This table covers 10 crystals that contain hafnium. For each crystal it gives bulk modulus and volume per atom, as calculated with PET-MAD-S 1.6+D3(BJ) in UPET.

| crystal | structure | bulk modulus (GPa) | volume per atom (Å³) |
|---|---|---|---|
| Hf3Ge3N8 | C2 | 154.4 | 12.272 |
| HfSi3GeSnN8 | Pm | 139.2 | 12.384 |
| Zr3HfSi4S4 | I4mm | 129.0 | 16.666 |
| HfSiSe | P4/nmm | 101.4 | 18.008 |
| HfTiN2Cl2 | P2_1/m | 47.0 | 18.049 |
| HfPtGe | half-Heusler | 163.3 | 18.877 |
| Hf2SeS3 | Cm | 35.7 | 23.088 |
| ZrHfPt2Se8 | C2/m | 36.7 | 23.204 |
| HfTiBr5Cl3 | P1 | 12.9 | 29.220 |
| HfTiBr6Cl2 | P2 | 12.8 | 29.931 |

The bulk modulus ranges from 12.8 GPa for HfTiBr6Cl2 to 163.3 GPa for HfPtGe. The volume per atom and the bulk modulus tend to move in opposite directions in this table.

Compare HfPtGe with Zr3HfSi4S4. The volume per atom of HfPtGe is larger: 18.877 Å³ against 16.666 Å³. The bulk modulus of HfPtGe is higher: 163.3 GPa against 129.0 GPa. The mean bulk modulus is 152.3 GPa for crystals that contain germanium. There are 3 of them. The remaining crystals average 53.6 GPa.